### Table of distance to the site's neighbours and change in volume per atom for point defects in crystals that contain gallium

The distance to the site's neighbours and change in volume per atom of 9 point defects in crystals that contain gallium were obtained from PBE calculations run in CP2K, and the results are tabulated here.

```
crystal      crystal structure                      defect  mean distance to neighbours (Å)  change in volume (%)
GaAlSb2                    R3m  Sn-doped, cell of 28 atoms                            2.872                 2.765
Al2GaIn2Sb5                R3m  Ge-doped, cell of 30 atoms                            2.796                 0.757
Al2GaIn3Sb6              P-4m2  Ge-doped, cell of 24 atoms                            2.774                −0.603
GaSb               zinc blende  Sn-doped, cell of 32 atoms                            2.660                −0.028
GaInSb2                  P-4m2  Ru-doped, cell of 32 atoms                            2.595                −0.624
Al2Ga2InSb5                R3m                      20% Ge                            2.581                −4.028
AlGaO3                     R32                     16.7% F                            2.314                10.024
AlGa5N6                   P3m1                     16.7% O                            2.061                 2.950
Ga3InN4                   P3m1                    16.7% Ge                            2.001                 1.853
```

Of the crystals in the table, AlGaO3 with 16.7% F had the largest change in volume per atom, at 10.024 %, and Al2Ga2InSb5 with 20% Ge the smallest, at −4.028 %. No clear relation between the change in volume per atom and the distance to the site's neighbours was seen in this table. A mean change in volume per atom of −0.293 % was found for the 6 crystals that contain antimony, compared with 4.942 % for the remaining ones.